Point defects in crystals that contain oxygen: defect formation energy, maximum shift of a host atom and maximum gap near the Fermi level

Here are 7 point defects in crystals that contain oxygen, each with its defect formation energy, maximum shift of a host atom and maximum gap near the Fermi level. The numbers come from calculations with LDA, run in Quantum ESPRESSO 7.5.

| crystal | crystal structure | defect | defect formation energy (eV) | max. shift of a host atom (Å) | max. gap near the Fermi level (eV) |
|---|---|---|---|---|---|
| ZrHf3O8 | P-4m2 | F interstitial, cell of 49 atoms | 0.34 | 0.23 | 4.30 |
| MgO2 | Pa-3 | Li interstitial, cell of 25 atoms | 1.54 | 0.26 | 2.20 |
| ScZnInO4 | R3m | O vacancy (next to 1 Sc and 3 Zn), cell of 27 atoms | 5.13 | 0.16 | 1.12 |
| GeO2 | P4_2/mnm | O vacancy, cell of 23 atoms | 5.22 | 0.11 | 1.42 |
| SiO2 | P4_12_12 | O vacancy, cell of 23 atoms | 5.61 | 1.04 | 5.45 |
| ScNbPb2O6 | Amm2 | O vacancy (next to 1 Nb), cell of 29 atoms | 5.66 | 0.75 | 1.51 |
| HfO2 | P4_2/nmc | Hf interstitial, cell of 25 atoms | 15.96 | 0.23 | 2.05 |

- The maximum gap near the Fermi level spans a range from 1.12 eV for the O vacancy in ScZnInO4 to 5.45 eV for the O vacancy in SiO2.
- Look down the table, and a pattern appears. A larger maximum gap near the Fermi level generally goes with a larger maximum shift of a host atom.
- The F interstitial in ZrHf3O8 and the O vacancy in ScNbPb2O6 go against this tendency. The F interstitial in ZrHf3O8 has the larger maximum gap near the Fermi level, 4.30 eV against 1.51 eV. Yet its maximum shift of a host atom is smaller, 0.23 Å against 0.75 Å.

No defect here is charged. Atoms added or removed are exchanged with the pure elements.